### Crystals that contain aluminium: formation energy, density, density of states near the Fermi level and volume per atom

Below are formation energy, density, density of states near the Fermi level and volume per atom for 13 crystals that contain aluminium. These are calculated values, obtained with AM05 in SIESTA.

| crystal | formation energy (eV/atom) | density (g/cm³) | DOS within 0.2 eV of the Fermi level (states/eV per atom) | volume per atom (Å³) |
|---|---|---|---|---|
| AlRu2Mo (Heusler) | -0.28 | 9.7 | 1.110 | 13.92 |
| AlRu (CsCl type) | -0.61 | 8.1 | 0.779 | 13.15 |
| NbAlCo2 (P4/mmm) | -0.38 | 7.9 | 0.739 | 12.47 |
| ZrAlPd (Imma) | -0.74 | 7.4 | 1.083 | 16.74 |
| Al2NiRh (Heusler) | -0.83 | 7.1 | 0.604 | 12.62 |
| Al4Ni3Ag (P4/mmm) | -0.48 | 6.4 | 0.336 | 12.77 |
| ZrAlCu (Imma) | -0.41 | 6.3 | 1.140 | 15.86 |
| Al2CoNi (Heusler) | -0.62 | 6.2 | 0.766 | 11.56 |
| AlCuTe2 (R3m) | -0.13 | 5.2 | 0.090 | 27.75 |
| Al3Ni2 (R-3m) | -0.33 | 5.1 | 0.393 | 12.93 |
| ZnAl4Cu (I422) | -0.04 | 4.3 | 0.276 | 15.11 |
| Al2Cu (antifluorite) | -0.13 | 4.1 | 0.278 | 15.73 |
| TiAl3 (I4/mmm) | -0.41 | 3.4 | 0.429 | 15.52 |

The density of states near the Fermi level ranges from 0.090 states/eV per atom for AlCuTe2 to 1.140 states/eV per atom for ZrAlCu. A higher density of states near the Fermi level tends to go with a higher density. This is a tendency, not a strict rule.

An exception: ZrAlCu has a higher density of states near the Fermi level than NbAlCo2 (1.140 states/eV per atom against 0.739 states/eV per atom), yet its density of 6.3 g/cm³ is lower than the 7.9 g/cm³ of NbAlCo2. Another case is TiAl3 compared with AlCuTe2. TiAl3 has the higher density of states near the Fermi level of the two, 0.429 states/eV per atom, while AlCuTe2 has 0.090 states/eV per atom. However, the density of TiAl3 is 3.4 g/cm³, which is lower than the value for AlCuTe2, 5.2 g/cm³.